## Computed heat capacity at 300 K, Grüneisen parameter, mean nearest-neighbour distance and Young's modulus of crystals of three elements

Below you will find 9 crystals of three elements with their heat capacity at 300 K, Grüneisen parameter, mean nearest-neighbour distance and Young's modulus, all of them computed with PBEsol in VASP 6.6.1.

| crystal | structure | isobaric heat capacity at 300 K (J/(K·mol of atoms)) | Grüneisen parameter at 300 K | mean nearest-neighbour distance (Å) | Young's modulus (GPa) |
|---|---|---|---|---|---|
| Sc2AlIn5 | I4/mmm | 25.14 | 1.99 | 3.10 | 86.31 |
| LaY3As4 | Pm-3m | 24.19 | 1.49 | 2.92 | 124.52 |
| GaAl3As4 | P-43m | 22.42 | 0.58 | 2.46 | 101.52 |
| Sr3CaF8 | Pm-3m | 23.16 | 1.75 | 2.42 | 92.35 |
| Zn2TeS | R3m | 23.63 | 0.94 | 2.40 | 70.97 |
| TiNiSi | half-Heusler | 21.72 | 1.43 | 2.39 | 251.67 |
| Al3BAs4 | P-43m | 21.38 | 0.65 | 2.26 | 121.86 |
| SiGeO4 | I4_1md | 15.89 | 1.26 | 1.79 | 404.23 |
| MgSO4 | Cmcm | 16.26 | 1.09 | 1.57 | 126.31 |

Crystals with a higher Young's modulus mostly have a lower heat capacity at 300 K. LaY3As4 and GaAl3As4 go against this. The Young's modulus of LaY3As4 is higher (124.52 GPa against 101.52 GPa), but its heat capacity at 300 K is higher than that of GaAl3As4 (24.19 J/(K·mol of atoms) against 22.42 J/(K·mol of atoms)).